**Computed lattice parameter c, volume per atom and density for a set of crystals with the wurtzite structure**

Listed in the table are the lattice parameter c, volume per atom and density of 13 crystals with the wurtzite structure, computed with SevenNet-l3i5 using the SevenNet code. Do not mistake the mean atomic mass for a computed property, because it comes straight from the formula of each crystal.

<table>
<tr><th>crystal</th><th>c (Å)</th><th>volume per atom (Å³)</th><th>density (g/cm³)</th><th>mean atomic mass (u)</th></tr>
<tr><td>BP</td><td>5.309</td><td>11.750</td><td>2.95</td><td>21</td></tr>
<tr><td>LiCl</td><td>6.271</td><td>21.171</td><td>1.66</td><td>21</td></tr>
<tr><td>GaP</td><td>6.387</td><td>20.920</td><td>4.00</td><td>50</td></tr>
<tr><td>NbN</td><td>6.073</td><td>13.439</td><td>6.61</td><td>53</td></tr>
<tr><td>BeTe</td><td>6.660</td><td>22.926</td><td>4.95</td><td>68</td></tr>
<tr><td>ZnSe</td><td>6.675</td><td>23.725</td><td>5.05</td><td>72</td></tr>
<tr><td>AlSb</td><td>7.232</td><td>30.266</td><td>4.08</td><td>74</td></tr>
<tr><td>CdSe</td><td>7.180</td><td>29.978</td><td>5.30</td><td>96</td></tr>
<tr><td>GaSb</td><td>7.184</td><td>29.781</td><td>5.34</td><td>96</td></tr>
<tr><td>SiPb</td><td>7.404</td><td>32.053</td><td>6.09</td><td>118</td></tr>
<tr><td>InSb</td><td>7.686</td><td>36.577</td><td>5.37</td><td>118</td></tr>
<tr><td>TaAs</td><td>8.524</td><td>20.676</td><td>10.27</td><td>128</td></tr>
<tr><td>GePb</td><td>7.564</td><td>33.358</td><td>6.96</td><td>140</td></tr>
</table>

As a rule, though not without exceptions, the crystals whose lattice parameter c is larger also have a larger volume per atom. Look at TaAs and CdSe to see that the rule is not strict: TaAs has a larger lattice parameter c (8.524 Å against 7.180 Å), but a smaller volume per atom (20.676 Å³ against 29.978 Å³). The volume per atom ranges from 11.750 Å³ for BP up to 36.577 Å³ for InSb.